Results for films with (10-10) faces: work function and mean nearest-neighbour distance

The table covers 14 films with (10-10) faces. Their work function and mean nearest-neighbour distance were obtained from calculations with PBEsol in VASP.

```
crystal	crystal structure	film	work function (eV)	mean nearest-neighbour distance (Å)
AlB2P3(10-10)	–	8 Å, Al at the surface	4.172	2.0175
TiCoSi(10-10)	P-62m	5.2 Å	3.789	2.3902
NiBi(10-10)	NiAs type	7.1 Å	4.317	2.5725
CoSn(10-10)	P6/mmm	7.5 Å	4.234	2.5182
Ag(10-10)	–	7 Å, Ag at the surface	4.484	2.8296
CoRh(10-10)	R-3m	5.3 Å	4.769	2.4589
FeCo(10-10)	R-3m	4.3 Å	4.658	2.3412
NiPd(10-10)	P-3m1	9.2 Å	5.154	2.4566
NaSnSb(10-10)	P6_3mc	14.9 Å	4.217	2.9725
Mg5In(10-10)	P-62m	14.4 Å	3.505	3.1069
Co2NiSi6(10-10)	P-3m1	9.8 Å	5.003	2.2756
NiSb(10-10)	NiAs type	10.2 Å	4.520	2.5189
Cd3Au3Ge2Sn4(10-10)	–	12 Å, Ge at the surface	4.335	2.7415
MgSiN2(10-10)	R-3m	4.1 Å	3.520	1.8234
```

Mg5In(10-10) marks the upper end of the mean nearest-neighbour distance range with 3.1069 Å, and MgSiN2(10-10) the lower end with 1.8234 Å. There is no clear relation between work function and mean nearest-neighbour distance in this table. A similar work function does not imply a similar mean nearest-neighbour distance: Mg5In(10-10) has 3.505 eV and 3.1069 Å, MgSiN2(10-10) has 3.520 eV and 1.8234 Å.